The table below lists elastic constant C12 and Fermi velocity for 9 crystals of space group Fm-3m. All values were calculated with PBEsol in the unnamed plane-wave code.

| crystal | C12 (GPa) | mean Fermi velocity (×10⁵ m/s) |
|---|---|---|
| VMo3 | 159 | 6.333 |
| Fe3Sn | 163 | 3.336 |
| BaSr3 | 10 | 2.297 |
| YCd3 | 60 | 8.181 |
| Ag3Au | 132 | 12.825 |
| Li3Y | 24 | 2.753 |
| NbMo3 | 153 | 6.822 |
| Li3Au | 36 | 7.251 |
| Nb3W | 163 | 6.028 |

Ag3Au shows the highest Fermi velocity in the table, at 12.825 ×10⁵ m/s, while BaSr3 shows the lowest, at 2.297 ×10⁵ m/s. We find no clear connection between the elastic constant C12 and the Fermi velocity in this set.